# Table of elastic constant C33 and maximum zone-centre phonon frequency without LO shift for crystals that contain boron

Listed here are 7 crystals that contain boron with their elastic constant C33 and maximum zone-centre phonon frequency without LO shift. I obtained every value from r2SCAN+rVV10 calculations run in VASP 6.6.1.

| crystal | C33 (GPa) | max. phonon at Γ, no LO shift (cm⁻¹) |
|---|---|---|
| InBSbP (R3m) | 193.74 | 685 |
| BN (P-6m2) | 42.39 | 1367 |
| BN (R3m) | 41.28 | 1364 |
| B2PN (P-6m2) | 33.99 | 1366 |
| BP (P6_3/mmc) | 27.99 | 984 |
| BP (P-6m2) | 25.28 | 988 |
| BAs (P-6m2) | 23.45 | 849 |

I see no clear relation between maximum zone-centre phonon frequency without LO shift and elastic constant C33 in this table.